Calculations with MACE-MPA-0 in MACE 0.3.16 supply the lattice parameter c, mean nearest-neighbour distance, density and transverse speed of sound of 7 crystals of space group P3 that contain nitrogen, and the table collects the results.

| crystal | c (Å) | mean nearest-neighbour distance (Å) | density (g/cm³) | transverse speed of sound (km/s) |
|---|---|---|---|---|
| Sc2AlGa3PN5 | 5.4051 | 2.0070 | 4.36 | 3.3 |
| Ta2VN3 | 5.8352 | 2.0216 | 11.73 | 2.8 |
| Ta4NbVN6 | 5.8509 | 2.0609 | 12.07 | 2.6 |
| Ta3Nb2VN6 | 5.8636 | 2.0357 | 10.78 | 2.7 |
| Ta2Nb3VN6 | 5.8934 | 2.0606 | 9.65 | 2.9 |
| Ta2WN3 | 5.9446 | 2.0497 | 14.76 | 2.2 |
| Ta2MoN3 | 6.0122 | 2.0530 | 12.43 | 2.3 |

On the whole, the density and the transverse speed of sound move in opposite directions: where the density is higher, the transverse speed of sound is mostly lower, with some exceptions. Ta2VN3 and Ta3Nb2VN6 run against this tendency. Ta2VN3 has the higher density (11.73 g/cm³ against 10.78 g/cm³), while its transverse speed of sound of 2.8 km/s is higher than the 2.7 km/s of Ta3Nb2VN6.